**Defect formation energy and gap between filled and empty levels for a set of point defects in crystals that contain tin**

Below are the defect formation energy and gap between filled and empty levels for 12 point defects in crystals that contain tin, calculated with r2SCAN as implemented in GPAW.

```
crystal,crystal structure,defect,defect formation energy (eV),gap between filled and empty levels (eV)
SnSeS,Imma,"S-on-Se antisite, cell of 24 atoms",-0.134,0.8
SnO2,I-42d,"H interstitial, cell of 25 atoms",0.422,0.0
SiSn,Imm2,"Si vacancy (site 3 of 3), cell of 29 atoms",1.117,0.0
GeSn2Te2Se,P3m1,"Se interstitial, cell of 25 atoms",1.347,0.3
SrInSn,P6_3/mmc,"Sn vacancy, cell of 35 atoms",1.491,0.0
YAuSn,half-Heusler,"Au vacancy, cell of 23 atoms",1.841,0.0
Si4GeSn,C222_1,"Si vacancy (next to 2 Ge and 2 Sn), cell of 23 atoms",2.112,0.0
ZrSnS4,Imma,"S vacancy (next to 1 Sn and 2 Zr), cell of 23 atoms",2.329,0.2
Ge5Sn,Cm,"Sn vacancy (site 2 of 2), cell of 35 atoms",2.589,0.0
Si5Sn,P2_1/m,"Si vacancy (site 3 of 5), cell of 23 atoms",2.682,0.0
HfPdSn,half-Heusler,"Pd vacancy, cell of 23 atoms",2.975,0.1
Cd2SnS3,P-3m1,"Ar interstitial, cell of 25 atoms",3.700,0.4
```

Comparing the gap between filled and empty levels with the defect formation energy row by row, no consistent pattern shows up. Each defect is neutral, and its energy is computed for atoms exchanged with the pure elements.